The following table gives 8 crystals of three elements together with their minimum direct gaps, as obtained from PBE+D3 calculations run in CP2K. Before these calculations, the structures had been relaxed with another method, r2SCAN+D3(BJ). The mean atomic mass in the table is not a calculated result. It follows directly from the chemical formula.

```
crystal,structure,minimum direct gap (eV),mean atomic mass (u)
In2SeS,Pm,0.6,85.2
Sn3Se4S2,P3m1,1.0,81.8
Ga4TeSe3,P2/m,0.7,80.4
SnSeS,Pm,0.9,76.6
Sn2SeS3,Cm,1.3,68.8
Al4Se3S,P3m1,2.1,47.1
AlB3N4,Imm2,3.1,14.4
B6PN5,Amm2,1.1,13.8
```

- The mean atomic mass runs against the minimum direct gap here. In most pairs of crystals, the one with the larger minimum direct gap has the lower mean atomic mass.
- One exception is worth pointing out: Al4Se3S has a larger minimum direct gap than B6PN5 (2.1 eV against 1.1 eV), but its mean atomic mass is higher, 47.1 u compared with 13.8 u.
- The minimum direct gap ranges from 0.6 eV for In2SeS up to 3.1 eV for AlB3N4.